Crystals that contain copper, computed net spin moments per atom

Calculated values of net spin moments per atom for 8 crystals that contain copper follow. Method: revPBE. Program: SIESTA. The mean atomic mass requires no calculation beyond the formula.

```
crystal	structure	mean atomic mass (u)	net moment per atom (μB)
CoCu2	P-3m1	62.0	0.547
Al2Co2CuIr	P-4m2	71.3	0.575
ZrCu	CsCl type	77.4	0.000
CuSnF6	R-3	37.0	0.125
La2CuSnO6	R-3	55.6	0.000
ZnCuO2	P-4m2	40.2	0.227
ZnCuO2	Ima2	40.2	0.146
Co2Cu	P4/mmm	60.5	1.214
```

Averaged over the 3 crystals that contain cobalt, the net spin moment per atom is 0.779 μB. Averaged over the others, it is 0.100 μB. No trend links the net spin moment per atom to the mean atomic mass among the listed crystals.